Table of crystals that contain beryllium with refractive index and volume per atom

Below are 9 crystals that contain beryllium. Their refractive index and volume per atom were calculated with r2SCAN. The program was the unnamed code.

| crystal | structure | long-wavelength refractive index | volume per atom (Å³) |
|---|---|---|---|
| ZnBeSe2 | P-4m2 | 2.443 | 19.9 |
| Be2SeS | P-4m2 | 2.295 | 15.8 |
| Be3CdSeS3 | R3m | 2.345 | 17.5 |
| BeAl2SiP4 | I-42m | 2.825 | 18.6 |
| MgBe3Te4 | P-43m | 2.524 | 25.3 |
| BeCdSeS | Pmm2 | 2.398 | 20.9 |
| Be2AlCuS4 | I-42m | 2.345 | 16.3 |
| MgBe2As2 | P-3m1 | 3.065 | 15.9 |
| Na2BeSnS4 | I-4 | 2.108 | 22.5 |

In this table the volume per atom and the refractive index show no clear relation.